The table below lists the mean nearest-neighbour distance, density and maximum atomic spin moment of 7 crystals that contain aluminium, calculated with PBE in VASP. Unlike the other columns, the mean atomic mass is not obtained from the calculations but from the composition.

```
crystal        structure  mean nearest-neighbour distance (Å)  density (g/cm³)  mean atomic mass (u)  max. spin moment of an atom (μB)
Al8Co4Ni2PtRh     I4/mmm                                 2.50              7.3                  54.2                              0.63
MgMn6Al2GaAs3      P-6m2                                 2.57              6.2                  54.0                              2.18
GdAl2GaO6             R3                                 1.96              6.0                  37.7                              6.77
Al2CoCu              R3m                                 2.50              5.4                  44.1                              1.03
Al5Co3Ni2          P-6m2                                 2.53              5.4                  42.9                              1.80
EuZnAlP2            P3m1                                 2.54              5.1                  61.3                              6.54
Al2CoB6             R-3m                                 1.93              4.0                  19.8                              1.47
```

Crystals with a larger mean nearest-neighbour distance tend to have a higher mean atomic mass as well. Al5Co3Ni2 and Al8Co4Ni2PtRh run against this tendency. Al5Co3Ni2 has the larger mean nearest-neighbour distance of the two (2.53 Å against 2.50 Å), yet its mean atomic mass is lower (42.9 u against 54.2 u). The largest mean nearest-neighbour distance in the table belongs to MgMn6Al2GaAs3, at 2.57 Å. The smallest belongs to Al2CoB6, at 1.93 Å. With values of 2.53 Å and 2.54 Å, Al5Co3Ni2 and EuZnAlP2 hardly differ in mean nearest-neighbour distance. Their mean atomic mass, however, is 42.9 u and 61.3 u respectively.